The table below lists the band gap and electron affinity of 16 films that contain sulfur, all calculated with LDA in SIESTA. Before the calculations reported here, each structure was relaxed with PBE.

| crystal | crystal structure | film | band gap (eV) | electron affinity (eV) |
|---|---|---|---|---|
| LiNbS3(11-20) | R3c | 12.6 Å | 0.9 | 5.33 |
| Ag2SO4(001) | Fddd | 15.3 Å | 1.1 | 5.16 |
| AlInS3(11-20) | R3c | 9.5 Å | 1.2 | 5.02 |
| Ge4Se5S3(100) | C2 | 5.1 Å | 0.7 | 4.80 |
| OsS2(001) | Pa-3 | 8.5 Å | 0.4 | 4.69 |
| Pb6Te2SeS3(110) | P2/m | 7.6 Å | 0.7 | 4.32 |
| Cd2SeS(11-20) | P3m1 | 6.4 Å | 1.9 | 4.30 |
| Ag2S(100) | Cmcm | 9.2 Å | 1.9 | 4.13 |
| CdHgS2(11-20) | P3m1 | 4.2 Å | 2.1 | 4.07 |
| Zn4CdS5(100) | I-4m2 | 7.8 Å | 2.2 | 4.03 |
| Zn3Cd3TeSe3S2(10-10) | P31m | 6.3 Å | 2.1 | 3.85 |
| ZrSO(001) | P2_13 | 5.7 Å | 2.2 | 3.49 |
| Y4CdAs4S(11-20) | R3m | 9.0 Å | 1.1 | 3.40 |
| MgZn4S5(11-20) | R3m | 5.8 Å | 2.9 | 3.31 |
| Li3PS4(100) | I-42m | 5.6 Å | 2.5 | 3.07 |
| NaS(11-20) | P6_3/mmc | 9.0 Å | 1.3 | 2.70 |

On the whole, the electron affinity falls as the band gap rises. The trend does not hold for Zn4CdS5(100) and NaS(11-20). Although the band gap of Zn4CdS5(100) is larger (2.2 eV versus 1.3 eV), its electron affinity (4.03 eV) is larger than that of NaS(11-20) (2.70 eV). A second exception is Cd2SeS(11-20), which has a larger band gap than Y4CdAs4S(11-20) (1.9 eV against 1.1 eV), yet its electron affinity is larger than that of Y4CdAs4S(11-20) (4.30 eV against 3.40 eV).